**Comparing titanium-doped crystals by gap between filled and empty levels and maximum atomic spin moment**

Here we look at 7 titanium-doped crystals. For each one, the table gives the gap between filled and empty levels and maximum atomic spin moment as calculated with r2SCAN using VASP.

| crystal | crystal structure | defect | gap between filled and empty levels (eV) | max. spin moment of an atom (μB) |
|---|---|---|---|---|
| ZnS | P6_3mc | Ti-doped, cell of 32 atoms | 0.51 | 1.5 |
| ZnTe | zinc blende | Ti-doped, cell of 32 atoms | 0.99 | 1.5 |
| CaWO4 | I4_1/a | Ti-doped, cell of 24 atoms | 0.47 | 0.6 |
| LuGaO3 | P6_3cm | Ti-doped, cell of 30 atoms | 0.00 | 0.8 |
| LuVO4 | I4_1/a | Ti-doped, cell of 24 atoms | 0.00 | 0.1 |
| KNbO3 | R3m | Ti-doped, cell of 35 atoms | 0.00 | 0.1 |
| YNbO4 | P2/c | Ti-doped, cell of 24 atoms | 0.63 | 0.8 |

As a general pattern, the maximum atomic spin moment tends to be larger where the gap between filled and empty levels is larger. Some crystals may not follow it. Exceptions do occur, such as Ti-doped CaWO4 compared with Ti-doped LuGaO3. With 0.47 eV against 0.00 eV, Ti-doped CaWO4 has the larger gap between filled and empty levels, but its maximum atomic spin moment (0.6 μB) is smaller than that of Ti-doped LuGaO3 (0.8 μB).